These are calculated values, not measured ones: formation energy and mean nearest-neighbour distance for 9 crystals of space group P6/mmm that contain carbon, computed with PET-OMat-S using UPET 0.3.1. The calculations do not produce the mean atomic mass. It is taken from the formula.

| crystal | mean atomic mass (u) | formation energy (eV/atom) | mean nearest-neighbour distance (Å) |
|---|---|---|---|
| ScZn3C2 | 44.19 | 0.70 | 2.337 |
| ZrC2 | 38.42 | 0.70 | 2.085 |
| YZn3C2 | 51.51 | 0.63 | 2.382 |
| MgC6 | 13.77 | 0.08 | 1.813 |
| PrRu3C2 | 78.02 | 0.00 | 2.296 |
| PrRh3C2 | 78.94 | -0.01 | 2.363 |
| PrMn3C2 | 54.96 | -0.03 | 2.219 |
| LiC6 | 11.29 | -0.15 | 1.570 |
| RbC8 | 20.17 | -0.15 | 1.637 |

There is a tendency for the mean nearest-neighbour distance to be larger where the mean atomic mass is higher. An exception to this is PrRu3C2 compared with YZn3C2. Its mean atomic mass is higher (78.02 u against 51.51 u), and still its mean nearest-neighbour distance (2.296 Å) is smaller than that of YZn3C2 (2.382 Å).

A further exception is PrMn3C2 compared with ScZn3C2. Its mean atomic mass is higher (54.96 u vs. 44.19 u), while its mean nearest-neighbour distance is smaller (2.219 Å vs. 2.337 Å). YZn3C2 has the largest mean nearest-neighbour distance in the table at 2.382 Å, and LiC6 the smallest mean nearest-neighbour distance at 1.570 Å.